**Table of density of states near the Fermi level and work function for films with (110) faces**

This table covers 9 films with (110) faces. Their density of states near the Fermi level and work function were calculated with PBE using CP2K 2026.2. The crystal structures had been relaxed with PBEsol before these calculations.

\begin{tabular}{lrrrr}
\hline
crystal & crystal structure & film & DOS within 0.2 eV of the Fermi level (states/eV per atom) & work function (eV) \\
\hline
ZrN(110) & rock salt & 9.7 Å & 0.340 & 2.6 \\
TiN(110) & rock salt & 8.9 Å & 0.390 & 3.0 \\
LiZn(110) & CsCl type & 12.9 Å & 0.397 & 3.3 \\
Sc2CdPd2Sb(110) & – & 9 Å, Cd at the surface & 0.546 & 3.8 \\
ScVSi4(110) & F222 & 4.1 Å & 0.546 & 3.8 \\
ZrRu(110) & CsCl type & 9.1 Å & 0.769 & 4.3 \\
TaAlOs2(110) & Heusler & 8.7 Å & 0.596 & 4.7 \\
Ni2AuSn(110) & Heusler & 6.5 Å & 0.635 & 4.9 \\
FePt(110) & P4/mmm & 9.5 Å & 0.828 & 4.9 \\
\hline
\end{tabular}

The density of states near the Fermi level ranges from 0.340 states/eV per atom for ZrN(110) to 0.828 states/eV per atom for FePt(110). Crystals with a higher density of states near the Fermi level tend to have a larger work function as well. ZrRu(110) runs against this tendency: its density of states near the Fermi level of 0.769 states/eV per atom is higher than that of TaAlOs2(110) (0.596 states/eV per atom), yet its work function, 4.3 eV, is smaller than the 4.7 eV of TaAlOs2(110).